# Debye temperature and volume per atom in crystals that contain indium, computed values

This table holds the Debye temperature and volume per atom of 15 crystals that contain indium. The numbers come from MACE-MPA-0+D3(BJ) calculations run in MACE.

| crystal | elastic Debye temperature (K) | volume per atom (Å³) |
|---|---|---|
| LiInBiSb7Te14 (Pm) | 173.9 | 31.0 |
| Li4GaIn3Se8 (R3m) | 200.0 | 24.9 |
| AlGa3In2Sb5As (Cm) | 225.6 | 29.6 |
| GaIn3As3P (Amm2) | 236.1 | 26.6 |
| In4As2PN (I-4) | 249.2 | 23.8 |
| In5AsP4 (I-4m2) | 262.7 | 26.5 |
| Al3In2As4P (Imm2) | 300.6 | 24.3 |
| LaIn2PO6 (P-3m1) | 358.8 | 14.4 |
| ScInCu2O4 (P2/m) | 363.6 | 13.4 |
| MgIn4CdO8 (F-43m) | 392.1 | 13.6 |
| ScAlIn2O6 (P-6m2) | 518.0 | 12.1 |
| YAl2Ga4InN8 (Cm) | 520.0 | 12.3 |
| ScZn2Al2InO8 (C2/m) | 579.9 | 11.1 |
| Y2ScInN4 (P2/m) | 614.1 | 13.1 |
| YSc2In2N5 (Immm) | 616.3 | 12.4 |

The Debye temperature spans from 173.9 K for LiInBiSb7Te14 to 616.3 K for YSc2In2N5. Compare the Debye temperature and volume per atom columns. Mostly, where the Debye temperature is higher, the volume per atom is smaller. The trend is not strict. For Y2ScInN4 the Debye temperature is 614.1 K, for ScAlIn2O6 it is 518.0 K. So Y2ScInN4 has the higher Debye temperature. But the volume per atom of Y2ScInN4 (13.1 Å³) is larger than that of ScAlIn2O6 (12.1 Å³). Of the crystals listed, 3 contain yttrium. Their Debye temperature averages 583.5 K, against 321.7 K for the others.